**Band gaps across crystals of space group P3m1 that contain selenium**

I ran G0W0@PBEsol calculations in VASP for 13 crystals of space group P3m1 that contain selenium, and the table collects their band gaps. Before these calculations, the structures had been relaxed with PBE+D3(BJ). I took the mean atomic mass straight from the formula, not from the calculations.

| crystal | mean atomic mass (u) | band gap (eV) |
|---|---|---|
| Mo2Te3Se | 109 | 0.7 |
| Hf2Se3S | 104 | 1.0 |
| In4TeSe2S | 97 | 0.7 |
| HfSnSe3S | 94 | 0.9 |
| In4Se3S | 91 | 0.9 |
| Ga3InSe4 | 80 | 1.2 |
| SnSeS | 77 | 1.3 |
| Ga3InSe3S | 74 | 1.5 |
| Sn2SeS3 | 69 | 1.2 |
| Ga4Se3S | 68 | 1.7 |
| Ga3InSe2S2 | 68 | 1.8 |
| Mo2SeS3 | 61 | 1.0 |
| Al4Se3S | 47 | 2.0 |

Down the group, the band gap falls each time: Al4Se3S 2.0 eV, Ga4Se3S 1.7 eV, In4Se3S 0.9 eV. Crystals with a larger band gap mostly have a lower mean atomic mass, though not in every case.

Ga3InSe3S does not fit the trend. Compared with Mo2SeS3, its band gap is larger (1.5 eV against 1.0 eV), while its mean atomic mass is higher (74 u against 61 u). Of the entries, 4 contain gallium. Their mean band gap is 1.6 eV, while the other crystals come to 1.1 eV.